For 14 crystals of space group C2/c I calculated the density of states near the Fermi level and mean nearest-neighbour distance with PBEsol, running the calculations in the unnamed plane-wave code. The table lists the results. The mean atomic mass is not a result of the calculations. It follows directly from each formula.

\begin{tabular}{lrrr}
\hline
crystal & DOS within 0.2 eV of the Fermi level (states/eV per atom) & mean atomic mass (u) & mean nearest-neighbour distance (Å) \\
\hline
BaN2 & 0.473 & 55.1 & 1.68 \\
AuO & 0.255 & 106.5 & 2.01 \\
SiGe & 0.162 & 50.4 & 2.38 \\
CoCu3 & 0.756 & 62.4 & 2.46 \\
AlCo2Cu & 1.056 & 52.1 & 2.46 \\
ScAsS2 & 0.201 & 46.0 & 2.48 \\
ScSbS2 & 0.163 & 57.7 & 2.55 \\
TiSiGe & 0.366 & 49.5 & 2.56 \\
ScBiS2 & 0.134 & 79.5 & 2.59 \\
AuSb4 & 0.449 & 136.8 & 2.80 \\
In2AuSb2 & 0.382 & 134.0 & 2.84 \\
AuSn2Sb2 & 0.407 & 135.6 & 2.84 \\
Sr2MgPd2 & 0.421 & 82.5 & 2.90 \\
Sr2InPd2 & 0.418 & 100.6 & 2.91 \\
\hline
\end{tabular}

Knowing the mean atomic mass of a crystal in this table tells little about its density of states near the Fermi level. For the 3 crystals that contain sulfur, the density of states near the Fermi level averages 0.166 states/eV per atom, against 0.468 states/eV per atom for the remaining ones.